The table below lists the surface energy and band gap of 17 films with (11-20) faces, calculated with PBE in VASP 6.6.1.

| crystal | crystal structure | film | surface energy (J/m²) | band gap (eV) |
|---|---|---|---|---|
| GaInAsP(11-20) | R3m | 10.3 Å | 0.490 | 0.940 |
| InCuAgPd(11-20) | P3m1 | 4.6 Å | 0.823 | 0.000 |
| Si3Ge2Sn2C3(11-20) | R3m | 5.4 Å | 0.839 | 0.000 |
| NbN(11-20) | NiAs type | 10.4 Å | 2.531 | 0.000 |
| Ir(11-20) | hcp | 5.5 Å | 2.906 | 0.000 |
| Mg2PCl(11-20) | P3m1 | 5.9 Å | 0.627 | 1.109 |
| In2PN(11-20) | P3m1 | 5.8 Å | 0.533 | 0.549 |
| CdCu2Sn(11-20) | P-6m2 | 6.3 Å | 0.727 | 0.000 |
| Zn4CdTeS4(11-20) | R3m | 8.0 Å | 0.227 | 1.711 |
| ZnCdTeSe(11-20) | R3m | 10.9 Å | 0.253 | 1.301 |
| Cu3AgPt(11-20) | R3m | 6.8 Å | 1.358 | 0.000 |
| La2Se2S(11-20) | P-6m2 | 9.3 Å | 0.459 | 1.263 |
| GdAgS2(11-20) | R3m | 6.6 Å | 0.430 | 0.750 |
| MgZnO2(11-20) | R3m | 4.9 Å | 1.126 | 2.011 |
| Ge2SnPb(11-20) | R3m | 8.9 Å | 0.553 | 0.000 |
| In2Te3(11-20) | R-3m | 4.3 Å | 0.078 | 1.147 |
| VWCN(11-20) | R3m | 6.1 Å | 2.039 | 0.000 |

Of all entries, In2Te3(11-20) has the lowest surface energy at 0.078 J/m², and Ir(11-20) the highest at 2.906 J/m². In general, the surface energy tends to be lower where the band gap is larger, though not in every case. For MgZnO2(11-20) (band gap 2.011 eV, surface energy 1.126 J/m²) and GdAgS2(11-20) (band gap 0.750 eV, surface energy 0.430 J/m²), the tendency fails: the larger band gap belongs to MgZnO2(11-20), yet its surface energy is higher. The 3 crystals that contain nitrogen have a mean surface energy of 1.701 J/m², and the others one of 0.778 J/m².